# Results for films that contain nickel: net spin moment per atom, surface energy and density of states near the Fermi level

Below, the net spin moment per atom, surface energy and density of states near the Fermi level are listed for 11 films that contain nickel. These values were obtained from calculations with PBEsol in VASP.

| crystal | crystal structure | film | net moment per atom (μB) | surface energy (J/m²) | DOS within 0.2 eV of the Fermi level (states/eV per atom) |
|---|---|---|---|---|---|
| Fe2CoNi(001) | Cmcm | 4.0 Å | 2.01 | 2.311 | 0.842 |
| CoNi(110) | P4/mmm | 3.5 Å | 1.26 | 2.740 | 1.567 |
| Co3Ni2Ru(110) | Pmmm | 6.1 Å | 1.00 | 2.426 | 1.439 |
| Fe3Ni(111) | Cu3Au type | 8.1 Å | 1.96 | 2.576 | 1.304 |
| NiPd(11-20) | R-3m | 9.3 Å | 0.52 | 2.055 | 1.620 |
| FeCo2Ni(110) | P4/mmm | 3.5 Å | 1.82 | 2.699 | 1.354 |
| CoNi6(100) | C2/m | 9.9 Å | 0.81 | 2.622 | 1.449 |
| Ni5Pt(100) | C2/m | 12.2 Å | 0.62 | 2.432 | 1.704 |
| Fe3CoNiPd(010) | Amm2 | 5.5 Å | 1.92 | 2.506 | 1.116 |
| MnAlNi2(110) | Heusler | 6.1 Å | 1.01 | 2.023 | 0.627 |
| FeCo2Ni2(100) | C2/m | 7.1 Å | 1.51 | 2.845 | 1.199 |

- A tendency can be seen for the density of states near the Fermi level to be lower where the net spin moment per atom is larger.
- Against this tendency, Fe3Ni(111) has a larger net spin moment per atom than MnAlNi2(110) (1.96 μB against 1.01 μB) and still a higher density of states near the Fermi level (1.304 states/eV per atom against 0.627 states/eV per atom).
- The net spin moment per atom ranges from 0.52 μB for NiPd(11-20) to 2.01 μB for Fe2CoNi(001).
- Co3Ni2Ru(110) and MnAlNi2(110) have nearly the same net spin moment per atom (1.00 μB and 1.01 μB), but clearly different densities of states near the Fermi level: 1.439 states/eV per atom and 0.627 states/eV per atom.
- A mean net spin moment per atom of 1.84 μB is found for the 5 crystals that contain iron, compared with 0.87 μB for the rest.